The table below lists the lattice parameter a and shear modulus of 13 crystals with the zinc-blende structure, all calculated with PET-OMAD-S in UPET.

```
crystal,a (Å),shear modulus (GPa)
HfN,4.863,74.5
ZrC,5.046,42.7
TiC,4.685,50.2
SiGe,5.536,46.5
AlP,5.471,42.9
NbC,4.803,55.4
BSb,5.223,71.0
MgSe,5.937,11.1
HgTe,6.521,8.7
CdSe,6.084,14.5
ZnS,5.357,33.3
AgBr,6.140,4.2
SiSn,5.993,30.2
```

The shear modulus ranges from 4.2 GPa for AgBr up to 74.5 GPa for HfN. As a general trend, a crystal with a higher shear modulus tends to have a smaller lattice parameter a. One case running against this is HfN, whose shear modulus (74.5 GPa) exceeds that of TiC (50.2 GPa) while its lattice parameter a (4.863 Å) is larger than that of TiC (4.685 Å).